## Results for crystals that contain lutetium, band gap, volume per atom and formation energy

Below are 13 crystals that contain lutetium with their band gap, volume per atom and formation energy. The values were calculated with PBE, using CP2K 2026.2.

| crystal | structure | band gap (eV) | volume per atom (Å³) | formation energy (eV/atom) |
|---|---|---|---|---|
| LuScO3 | P3m1 | 3.528 | 12.18 | -3.4405 |
| LaLuAl2O6 | P-3m1 | 3.189 | 12.72 | -3.0824 |
| La2LuAl3O9 | Cmmm | 3.180 | 10.76 | -3.1751 |
| Lu2Ti2O7 | Fd-3m | 2.580 | 11.64 | -3.2844 |
| LuTaO4 | I-4m2 | 2.562 | 14.42 | -3.2360 |
| LuVO4 | I4_1/a | 2.489 | 11.66 | -2.9496 |
| Rb2LaLuS4 | C2/m | 2.292 | 28.88 | -1.8826 |
| Lu2InN3 | Immm | 1.242 | 13.50 | -1.1227 |
| Lu3Ru2 | P6_3/m | 0.000 | 22.49 | -0.3001 |
| LuAl5 | P6/mmm | 0.000 | 18.77 | -0.1298 |
| LuScN2 | C2/m | 0.000 | 12.53 | -1.9102 |
| Lu2Zr3Al3 | Amm2 | 0.000 | 21.85 | -0.1311 |
| Lu2CoRhC2 | Pmmm | 0.000 | 14.98 | -0.4004 |

The volume per atom is largest for Rb2LaLuS4 (28.88 Å³) and smallest for La2LuAl3O9 (10.76 Å³). In most cases, the crystal with the higher formation energy also has the larger volume per atom. Compare La2LuAl3O9 with LuScO3: formation energy -3.1751 eV/atom against -3.4405 eV/atom, volume per atom 10.76 Å³ against 12.18 Å³. The formation energy of La2LuAl3O9 is higher, and still its volume per atom is smaller. The same kind of exception occurs for LuVO4 and LuTaO4. Although LuVO4 has the higher formation energy of the two (-2.9496 eV/atom against -3.2360 eV/atom), its volume per atom is smaller: 11.66 Å³ against 14.42 Å³. For Rb2LaLuS4 and LuScN2, the formation energy hardly differs (-1.8826 eV/atom, -1.9102 eV/atom), while the volume per atom does (28.88 Å³, 12.53 Å³). Averaged over the 6 crystals that contain oxygen, the volume per atom is 12.23 Å³, against 19.00 Å³ for the rest.